Calculated maximum atomic spin moment and gap between filled and empty levels for bismuth-doped crystals that contain tellurium

The following table collects the maximum atomic spin moment and gap between filled and empty levels for 9 bismuth-doped crystals that contain tellurium. Every entry comes from a calculation with r2SCAN in VASP 6.6.1.

```
crystal	crystal structure	defect	max. spin moment of an atom (μB)	gap between filled and empty levels (eV)
ZnAg2SiTe4	I-4	Bi-doped, cell of 40 atoms	0.1	0.1
MgTe	NiAs type	Bi-doped, cell of 48 atoms	0.2	0.0
Cu2HgSiTe4	I-42m	Bi-doped, cell of 40 atoms	0.2	0.1
AlGaTeS2	Imm2	Bi-doped, cell of 30 atoms	0.4	1.1
BaTe	rock salt	Bi-doped, cell of 32 atoms	0.3	0.0
WTeSe	–	Bi-doped, sheet, cell of 36 atoms	0.3	0.3
MgZnCd3Te5	R3m	Bi-doped, cell of 30 atoms	0.4	0.2
Mg2Cd2Te3Se	C2	Bi-doped, cell of 32 atoms	0.4	0.5
MgCd2Te2Se	P3m1	Bi-doped, cell of 24 atoms	0.3	0.2
```

There is a clear tendency here: where the gap between filled and empty levels is larger, the maximum atomic spin moment is usually larger too. An exception appears with Bi-doped ZnAg2SiTe4 and Bi-doped BaTe. Although Bi-doped ZnAg2SiTe4 has the larger gap between filled and empty levels (0.1 eV against 0.0 eV), its maximum atomic spin moment of 0.1 μB is smaller than the 0.3 μB of Bi-doped BaTe.